## Table of density and volume per atom for crystals of space group Cmc2_1

The table lists the density and volume per atom of 7 crystals of space group Cmc2_1, calculated with PET-MAD-S 1.6+D3(BJ) in UPET. The mean atomic mass is not a calculated result but follows from the formula.

| crystal | density (g/cm³) | mean atomic mass (u) | volume per atom (Å³) |
|---|---|---|---|
| HBr | 2.99 | 40.46 | 22.5 |
| AsNF2 | 3.58 | 31.73 | 14.7 |
| ZrGeTe4 | 6.32 | 112.38 | 29.5 |
| HI | 3.85 | 63.95 | 27.6 |
| HCl | 1.65 | 18.23 | 18.3 |
| Zn2PN3 | 5.46 | 33.96 | 10.3 |
| Ag2GeS3 | 4.88 | 64.09 | 21.8 |

The mean atomic mass generally follows the volume per atom: a larger volume per atom mostly comes with a higher mean atomic mass. The tendency does not hold for HCl and Zn2PN3. With 18.3 Å³ against 10.3 Å³, HCl leads in volume per atom, while its mean atomic mass of 18.23 u is lower than the 33.96 u of Zn2PN3.